### The effective hole mass and volume per atom of crystals of space group Cmm2

Calculations with r2SCAN in VASP provide the effective hole mass and volume per atom of the 14 crystals of space group Cmm2 gathered in the table below.

| crystal | hole mass (mₑ) | volume per atom (Å³) |
|---|---|---|
| Hf2TiSiO8 | 2.25 | 10.685 |
| ZrHf2SiO8 | 2.18 | 11.271 |
| Zr2HfTiO8 | 2.05 | 12.134 |
| Hf2SiGeO8 | 2.03 | 10.411 |
| TaCu3Se2S2 | 0.70 | 21.742 |
| VCu3Se2S2 | 0.63 | 20.568 |
| Mg3Zn3Cd2S8 | 0.56 | 22.055 |
| Mg3CdTe2S2 | 0.50 | 28.229 |
| NbCu3Te2S2 | 0.47 | 23.492 |
| Mg3Zn3Cd2Se8 | 0.40 | 25.458 |
| Mg3Zn3Cd2Te8 | 0.32 | 32.060 |
| Zn3CdTe2S2 | 0.29 | 25.272 |
| Si5GeSn2 | 0.16 | 23.706 |
| Cs4Au4I7Br5 | 0.12 | 39.295 |

The effective hole mass and the volume per atom tend to run in opposite directions: where the effective hole mass is larger, the volume per atom is mostly smaller. Compare Mg3CdTe2S2 and Si5GeSn2. Although the effective hole mass of Mg3CdTe2S2 is larger (0.50 mₑ against 0.16 mₑ), its volume per atom (28.229 Å³) is larger than the 23.706 Å³ of Si5GeSn2. ZrHf2SiO8 and Hf2SiGeO8 form another such case. The effective hole mass of ZrHf2SiO8 (2.18 mₑ) is larger than that of Hf2SiGeO8 (2.03 mₑ), and still the volume per atom of ZrHf2SiO8 is larger, at 11.271 Å³ compared with 10.411 Å³. In the series Mg3Zn3Cd2S8 0.56 mₑ, Mg3Zn3Cd2Se8 0.40 mₑ, Mg3Zn3Cd2Te8 0.32 mₑ, where only one element changes as one moves down a group of the periodic table, the effective hole mass falls at each step. The largest effective hole mass in the table belongs to Hf2TiSiO8 and the smallest to Cs4Au4I7Br5, the two values being 2.25 mₑ and 0.12 mₑ.